### Properties of films with (010) faces: surface energy and mean nearest-neighbour distance

Calculations with PET-MAD-S 1.6 in UPET supplied the surface energy and mean nearest-neighbour distance shown below for 13 films with (010) faces.

```
crystal            crystal structure    film  surface energy (J/m²)  mean nearest-neighbour distance (Å)
SiO2(010)                         Cc   4.4 Å                  0.642                                1.624
FeNiB2(010)                   P2_1/m   9.1 Å                  3.044                                1.906
NbWO4(010)                      Cmmm  10.6 Å                  1.549                                1.960
AlGa2P2N(010)                     Cm   3.7 Å                  0.660                                1.987
Na3In2CoO6(010)                 C2/m   9.4 Å                  1.513                                2.084
TiNbCN(010)                     C2/m   4.6 Å                  3.388                                2.106
Ta3NbC4(010)                    C2/m   7.9 Å                  3.559                                2.156
Al2GaInP4(010)                    Cm   9.9 Å                  0.871                                2.363
ZnBe2CdTe3Se(010)                 Cm   6.2 Å                  0.387                                2.383
Ga3InAs4(010)                     Cm   4.1 Å                  0.475                                2.430
AlIn3As4(010)                     Cm   4.2 Å                  0.522                                2.502
Cu3Pt(010)                      C2/m   4.1 Å                  1.974                                2.505
TaNbAsP(010)                    Imm2   8.5 Å                  2.631                                2.522
```

At one end of the range stands TaNbAsP(010), with a mean nearest-neighbour distance of 2.522 Å. At the other stands SiO2(010), with 1.624 Å. Within this set, knowing the surface energy of a crystal says little about its mean nearest-neighbour distance.